We look at the work function and density of states near the Fermi level of 9 films with (11-20) faces. The numbers are calculated, not measured. The method is vdW-DF-C09, and the program is SIESTA. The atomic positions and cells had already been relaxed with PBEsol.

| crystal | crystal structure | film | work function (eV) | DOS within 0.2 eV of the Fermi level (states/eV per atom) |
|---|---|---|---|---|
| MoP(11-20) | WC type | 6.4 Å | 4.6 | 0.76 |
| ZrHfN2(11-20) | P-6m2 | 4.7 Å | 3.2 | 0.63 |
| CoNiSi4(11-20) | R-3m | 7.5 Å | 4.9 | 0.38 |
| CaMgSi(11-20) | P-6m2 | 6.9 Å | 3.2 | 0.68 |
| CoCu2Ag(11-20) | P-6m2 | 7.8 Å | 4.3 | 0.73 |
| LiCdO2(11-20) | R-3m | 4.8 Å | 5.3 | 0.83 |
| Hf4Al2CN(11-20) | P-3m1 | 8.0 Å | 2.9 | 0.61 |
| ZnSiBiAs(11-20) | R3m | 6.2 Å | 4.7 | 0.47 |
| HfMoN2(11-20) | P-6m2 | 4.5 Å | 3.5 | 0.55 |

Of all crystals in the table, LiCdO2(11-20) has the highest density of states near the Fermi level, at 0.83 states/eV per atom. The lowest density of states near the Fermi level belongs to CoNiSi4(11-20), at 0.38 states/eV per atom. The work function and the density of states near the Fermi level show no clear relation in this table. The mean density of states near the Fermi level is 0.51 states/eV per atom for the 3 crystals that contain silicon. It is 0.69 states/eV per atom for the others.